I ran PBE calculations in VASP for 10 crystals that contain tantalum, and the table collects the resulting minimum optical phonon frequency and formation energy.

```json
[
  {"crystal": "Li2TaNbO6", "structure": "P4/mmm", "min. optical phonon at Γ (cm⁻¹)": -237.8, "formation energy (eV/atom)": -2.518},
  {"crystal": "BaCaYTaO6", "structure": "F-43m", "min. optical phonon at Γ (cm⁻¹)": -189.3, "formation energy (eV/atom)": -3.087},
  {"crystal": "Na2TaNbO6", "structure": "Pmm2", "min. optical phonon at Γ (cm⁻¹)": -82.1, "formation energy (eV/atom)": -2.592},
  {"crystal": "TaAl2Pt", "structure": "I4/mmm", "min. optical phonon at Γ (cm⁻¹)": 93.1, "formation energy (eV/atom)": -0.309},
  {"crystal": "Ta2W", "structure": "P-3m1", "min. optical phonon at Γ (cm⁻¹)": 115.8, "formation energy (eV/atom)": -0.051},
  {"crystal": "ZrTaC", "structure": "P3m1", "min. optical phonon at Γ (cm⁻¹)": 129.8, "formation energy (eV/atom)": -0.573},
  {"crystal": "TaCo2Rh", "structure": "P4/mmm", "min. optical phonon at Γ (cm⁻¹)": 131.6, "formation energy (eV/atom)": -0.340},
  {"crystal": "TaAlCoNi", "structure": "P4mm", "min. optical phonon at Γ (cm⁻¹)": 135.3, "formation energy (eV/atom)": -0.420},
  {"crystal": "TaAl", "structure": "WC type", "min. optical phonon at Γ (cm⁻¹)": 168.7, "formation energy (eV/atom)": -0.191},
  {"crystal": "TiTaMo2", "structure": "Heusler", "min. optical phonon at Γ (cm⁻¹)": 181.2, "formation energy (eV/atom)": -0.112}
]
```

Of all the crystals in the table, Ta2W has the highest formation energy, -0.051 eV/atom. The lowest formation energy, -3.087 eV/atom, belongs to BaCaYTaO6. I see a general tendency for the formation energy to be higher when the minimum optical phonon frequency is higher. It is a tendency, not a law. The tendency does not hold for TaAlCoNi compared with Ta2W. Although the minimum optical phonon frequency of TaAlCoNi is higher (135.3 cm⁻¹ against 115.8 cm⁻¹), its formation energy, -0.420 eV/atom, is lower than the -0.051 eV/atom of Ta2W.

Where the table shows a negative phonon frequency, the value is in fact imaginary, which signals that the structure cannot remain stable in this form.